Crystals that contain arsenic compared by volume per atom and longitudinal speed of sound

Using PET-OMAD-S in UPET, we computed the volume per atom and longitudinal speed of sound of 10 crystals that contain arsenic. The table summarizes what came out.

```
crystal            volume per atom (Å³)  longitudinal speed of sound (km/s)
Mg6Sb3As (Cm)                    24.533                                4.06
Sn2AsP (P4/mmm)                  22.140                                4.37
AlGa2As2N (I-4m2)                18.387                                5.39
Mg3As2 (P-3m1)                   20.982                                4.96
NaAsF6 (Fm-3m)                   17.143                                3.53
BSi2As (I-42d)                   16.081                                7.48
YSc3As4 (R-3m)                   20.789                                5.39
AlB3As4 (P-43m)                  15.894                                6.57
AlIn3As4 (I-42m)                 26.779                                4.20
Sr2Hf2Pb2As (Cc)                 27.520                                2.96
```

Sorting by volume per atom and by longitudinal speed of sound gives broadly opposite orders, since crystals with a larger volume per atom tend to have a lower longitudinal speed of sound. When Sn2AsP and NaAsF6 are compared, the tendency is reversed: Sn2AsP has the larger volume per atom, 22.140 Å³ against 17.143 Å³, yet its longitudinal speed of sound is higher, 4.37 km/s against 3.53 km/s. The longitudinal speed of sound spans a range from 2.96 km/s for Sr2Hf2Pb2As up to 7.48 km/s for BSi2As.